**Calculated change in volume per atom, substitution energy and distance to the site's neighbours of tin-doped crystals that contain sulfur**

The table holds calculated change in volume per atom, substitution energy and distance to the site's neighbours of 9 tin-doped crystals that contain sulfur. Method: SevenNet-l3i5. Program: SevenNet 0.13.0.

```
crystal,crystal structure,defect,change in volume (%),substitution energy (eV),mean distance to neighbours (Å)
Ag2GeS3,Cmc2_1,"Sn-doped, cell of 36 atoms",1.489,-0.028,2.448
MgNi4S8,R-3m,"Sn-doped, cell of 26 atoms",6.189,0.003,2.539
PbS,rock salt,"Sn-doped, cell of 32 atoms",-0.481,0.296,2.965
Rb2Sc2Bi2S,I4/mmm,"Sn-doped, cell of 35 atoms",0.135,0.615,3.069
GaCuS2,I-42d,"Sn-doped, cell of 32 atoms",1.917,1.304,2.501
Cr4AlCuS8,F-43m,"Sn-doped, cell of 28 atoms",2.873,1.415,2.595
LiAlS2,P3m1,"Sn-doped, cell of 36 atoms",2.614,1.713,2.728
AlCu2BS4,I-4,"Sn-doped, cell of 32 atoms",1.910,2.103,2.474
ZrHfSi2S2,P4mm,"Sn-doped, cell of 24 atoms",2.735,4.055,2.875
```

- Sorting by distance to the site's neighbours gives no clear order in the change in volume per atom.
- Sn-doped Rb2Sc2Bi2S has the largest distance to the site's neighbours in the table, 3.069 Å. The smallest distance to the site's neighbours belongs to Sn-doped Ag2GeS3, with 2.448 Å.
- Split the table by whether the crystals contain copper. The 3 that do have a mean distance to the site's neighbours of 2.523 Å. The others have a mean of 2.771 Å.